**Computed formation energy, elastic constant C11 and transverse speed of sound of crystals that contain titanium**

For 11 crystals that contain titanium, the formation energy, elastic constant C11 and transverse speed of sound given below were calculated with SevenNet-0 using SevenNet. Calculations of this kind do not establish whether all of these crystals can be synthesized, and some of them exist only as theoretical structures.

| crystal | structure | formation energy (eV/atom) | C11 (GPa) | transverse speed of sound (km/s) |
|---|---|---|---|---|
| Ti6C5N | P-3m1 | -1.084 | 469.84 | 5.553 |
| MgTiO3 | R-3c | -2.880 | 354.33 | 4.808 |
| HfTiCN | P4/mmm | -1.434 | 511.88 | 3.917 |
| HfTiN2 | P-6m2 | -1.723 | 417.13 | 3.491 |
| Ti3Co3Si2Ge | P-6 | -0.784 | 219.85 | 2.860 |
| TiMo2Si2C5 | R3m | -0.027 | 275.36 | 2.710 |
| Ti2V | P-6m2 | 0.094 | 151.72 | 1.905 |
| K2TiF6 | P-3m1 | -3.250 | 52.31 | 1.773 |
| TiTaW2 | P4mm | -0.192 | 246.33 | 1.205 |
| Cs4TiGeCl12 | R-3m | -1.723 | 13.03 | 0.935 |
| TiSn3Te8 | R-3m | -0.330 | 19.50 | 0.744 |

Knowing the transverse speed of sound of one of these crystals gives little indication of its formation energy.